We calculated the electronic permittivity, minimum direct gap and minimum optical phonon frequency of 10 crystals of space group C222 with PBEsol in VASP 6.6.1. The table reports the results.

| crystal | electronic relative permittivity | minimum direct gap (eV) | min. optical phonon at Γ (cm⁻¹) |
|---|---|---|---|
| HfSi2O6 | 2.5 | 5.2 | -64.3 |
| Si2SnO6 | 2.6 | 3.3 | -84.2 |
| Si2CO6 | 2.6 | 6.0 | -145.5 |
| Hf2CO6 | 2.9 | 4.6 | -46.2 |
| HfSi3O8 | 3.6 | 4.8 | 138.2 |
| HfSn3O8 | 4.1 | 2.5 | 99.4 |
| Zr2HfTiO8 | 4.9 | 3.0 | 93.5 |
| ZrHfTi2O8 | 5.5 | 2.2 | -119.3 |
| HfTi3O8 | 6.0 | 2.3 | 93.4 |
| Ti3GeO8 | 6.0 | 2.4 | 121.0 |

Among these crystals, Si2CO6 reaches the largest minimum direct gap. The crystal with the smallest minimum direct gap is ZrHfTi2O8. Where the electronic permittivity is higher, the minimum direct gap is usually smaller. The tendency does not hold for HfSi3O8 and Si2SnO6. Although the electronic permittivity is higher for HfSi3O8, at 3.6 compared with 2.6, its minimum direct gap of 4.8 eV is larger than the 3.3 eV of Si2SnO6.

Negative entries in the phonon table are to be read as imaginary frequencies. An imaginary frequency indicates that the structure is unstable in the given form.